Density and maximum atomic spin moment of crystals that contain oxygen

Here are 7 crystals that contain oxygen with their density and maximum atomic spin moment. The values were calculated with HISS, using the unnamed code. The mean atomic mass is fixed by the formula, so it is not something the calculations produced.

```
crystal,structure,density (g/cm³),mean atomic mass (u),max. spin moment of an atom (μB)
IrWO4,I4_1md,11.18,73,0.57
BaCo2O3,Cmmm,5.77,51,0.93
BaSrCo4O6,C2/m,5.56,46,0.92
Y2NiO4,I4/mmm,6.04,43,1.66
V2WO6,P4_2/mnm,6.70,42,1.67
SrCo2O3,Cmmm,5.42,42,0.93
MnO,wurtzite,4.33,35,4.34
```

On the whole, the mean atomic mass goes down as the maximum atomic spin moment goes up: where the maximum atomic spin moment is larger, the mean atomic mass is mostly lower. Compare Y2NiO4 with SrCo2O3: the maximum atomic spin moment is 1.66 μB for Y2NiO4 and 0.93 μB for SrCo2O3, so Y2NiO4 has the larger maximum atomic spin moment. Even so, its mean atomic mass of 43 u is higher than the 42 u of SrCo2O3. Of the crystals in the table, MnO has the largest maximum atomic spin moment (4.34 μB) and IrWO4 the smallest maximum atomic spin moment (0.57 μB).